## Calculated maximum gap near the Fermi level, outward shift of the neighbours and maximum shift of a host atom of point defects in crystals that contain molybdenum

The table below lists the maximum gap near the Fermi level, outward shift of the neighbours and maximum shift of a host atom of 8 point defects in crystals that contain molybdenum, calculated with rev-vdW-DF2 in CP2K 2026.2.

| crystal | crystal structure | defect | max. gap near the Fermi level (eV) | mean outward shift of neighbours (Å) | max. shift of a host atom (Å) |
|---|---|---|---|---|---|
| WMoTe4 | P-6m2 | Mo-on-W antisite, cell of 24 atoms | 0.76 | 0.001 | 0.01 |
| W3MoSe6S2 | Cm | Se-on-S antisite (site 2 of 2), cell of 24 atoms | 0.89 | 0.032 | 0.03 |
| W3MoS8 | Pmm2 | S vacancy (site 1 of 4), cell of 23 atoms | 0.45 | -0.043 | 0.05 |
| WMoS4 | P-6m2 | S vacancy (next to 3 W), cell of 23 atoms | 0.48 | -0.044 | 0.05 |
| W2Mo2SeS7 | Pm | S-on-Mo antisite (next to 6 S), cell of 24 atoms | 0.45 | 0.033 | 0.07 |
| WMoTe2Se2 | P-6m2 | Se vacancy, cell of 23 atoms | 0.24 | -0.062 | 0.07 |
| WMoSe4 | P-6m2 | W-on-Se antisite (next to 3 W), cell of 24 atoms | 0.45 | -0.164 | 0.16 |
| WMoSe3S | P3m1 | Se-on-W antisite, cell of 24 atoms | 0.41 | 0.095 | 0.17 |

Of all entries, the Se-on-W antisite in WMoSe3S has the largest outward shift of the neighbours at 0.095 Å, while the W-on-Se antisite in WMoSe4 has the smallest at -0.164 Å. There is no evident trend linking outward shift of the neighbours to maximum gap near the Fermi level in the data below. Of the crystals in the table, 5 contain sulfur. Their mean outward shift of the neighbours is 0.015 Å, compared with -0.075 Å for the remainder.